### Computed distance to the site's neighbours and change in volume per atom of selected point defects in crystals that contain gallium

Calculations were carried out with SIESTA at the PBEsol+D3(BJ) level for 7 point defects in crystals that contain gallium. The distance to the site's neighbours and change in volume per atom obtained are listed below.

```json
[
  {"crystal": "Al3Ga4SbAs6", "crystal structure": "I-4m2", "defect": "8.33% C", "mean distance to neighbours (Å)": 2.017, "change in volume (%)": -4.44},
  {"crystal": "Ga2AsN", "crystal structure": "P3m1", "defect": "25% Ge", "mean distance to neighbours (Å)": 2.410, "change in volume (%)": -1.01},
  {"crystal": "AlGa3InAs5", "crystal structure": "Imm2", "defect": "20% Si", "mean distance to neighbours (Å)": 2.431, "change in volume (%)": -0.78},
  {"crystal": "GaInSe2", "crystal structure": "Pmn2_1", "defect": "12.5% Pb", "mean distance to neighbours (Å)": 2.855, "change in volume (%)": 0.09},
  {"crystal": "GaInTeSe", "crystal structure": "R3m", "defect": "25% I, −1.5% biaxial strain in the (0001) plane", "mean distance to neighbours (Å)": 2.834, "change in volume (%)": 0.34},
  {"crystal": "AlGa2Sb2As", "crystal structure": "Cmc2_1", "defect": "25% Te", "mean distance to neighbours (Å)": 2.724, "change in volume (%)": 1.43},
  {"crystal": "GaInSb2", "crystal structure": "P3m1", "defect": "12.5% Te", "mean distance to neighbours (Å)": 2.821, "change in volume (%)": 1.82}
]
```

The change in volume per atom ranges from -4.44 % for Al3Ga4SbAs6 with 8.33% C to 1.82 % for GaInSb2 with 12.5% Te. The distance to the site's neighbours and the change in volume per atom are found to rise together in most cases. A departure from this tendency is seen for GaInSe2 with 12.5% Pb and AlGa2Sb2As with 25% Te. Although the distance to the site's neighbours of GaInSe2 with 12.5% Pb (2.855 Å) is larger than that of AlGa2Sb2As with 25% Te (2.724 Å), its change in volume per atom is smaller, at 0.09 % against 1.43 %. A mean change in volume per atom of -1.20 % is obtained for the 4 crystals that contain arsenic, compared with 0.75 % for the rest.